# Calculated maximum shift of a host atom and outward shift of the neighbours of boron vacancies in crystals that contain boron

In the table, 12 boron vacancies in crystals that contain boron appear with their maximum shift of a host atom and outward shift of the neighbours. Each value was calculated with PET-OMAD-S in UPET 0.3.1.

| crystal | crystal structure | defect | max. shift of a host atom (Å) | mean outward shift of neighbours (Å) |
|---|---|---|---|---|
| HfTiB4 | P6/mmm | B vacancy, cell of 23 atoms | 0.053 | 0.05 |
| MoB2 | P6/mmm | B vacancy, cell of 23 atoms | 0.101 | -0.06 |
| LaB6 | Pm-3m | B vacancy, cell of 27 atoms | 0.188 | 0.04 |
| B | R-3m | B vacancy (7-fold site), cell of 47 atoms | 0.140 | 0.02 |
| Ta3V3B4 | P2/m | B vacancy (site 1 of 2), cell of 29 atoms | 0.139 | 0.14 |
| TiB | Pnma | B vacancy, cell of 31 atoms | 0.149 | 0.15 |
| ScTaB4 | Pmmm | B vacancy (site 2 of 2), cell of 23 atoms | 0.085 | 0.06 |
| WB | Cmcm | B vacancy, cell of 27 atoms | 0.029 | -0.02 |
| AlBP2 | P3m1 | B vacancy (site 2 of 3), cell of 47 atoms | 1.727 | -0.35 |
| BaIr2B2 | I4/mmm | B vacancy, cell of 24 atoms | 0.070 | 0.00 |
| TaAlB4 | Pmmm | B vacancy (site 1 of 2), cell of 23 atoms | 0.136 | 0.06 |
| VB2 | P6/mmm | B vacancy, cell of 23 atoms | 0.042 | -0.04 |

Reading down the column, we found the largest outward shift of the neighbours for the B vacancy in TiB (0.15 Å) and the smallest outward shift of the neighbours for the B vacancy in AlBP2 (-0.35 Å). Sorting the crystals by outward shift of the neighbours left their maximum shift of a host atom values in no recognisable order.